For 11 films that contain hafnium, the table gives the surface energy and density of states near the Fermi level as calculated with PBEsol in FLEUR MaX-R8.1.

| crystal | crystal structure | film | surface energy (J/m²) | DOS within 0.2 eV of the Fermi level (states/eV per atom) |
|---|---|---|---|---|
| ZrHf(10-10) | R-3m | 3.6 Å | 1.77 | 1.7 |
| HfW(110) | CsCl type | 14.0 Å | 2.33 | 1.4 |
| Hf2Au(001) | I4/mmm | 17.3 Å | 2.91 | 1.1 |
| ZrHfIn2(010) | P2_1/m | 10.2 Å | 1.46 | 0.8 |
| HfSi(001) | Pnma | 15.6 Å | 2.61 | 0.5 |
| HfTi2N3(110) | I4/mmm | 8.7 Å | 1.56 | 0.5 |
| ZrHfN2(110) | P4/mmm | 9.0 Å | 1.67 | 0.4 |
| HfN(10-10) | NiAs type | 8.1 Å | 2.40 | 0.3 |
| HfTiNb2C4(010) | C2/m | 7.9 Å | 3.58 | 0.3 |
| HfGe2(010) | Cmcm | 22.1 Å | 1.40 | 0.3 |
| HfTaC2(110) | P4/mmm | 9.0 Å | 1.76 | 0.2 |

The surface energy says little about the density of states near the Fermi level in this set of crystals.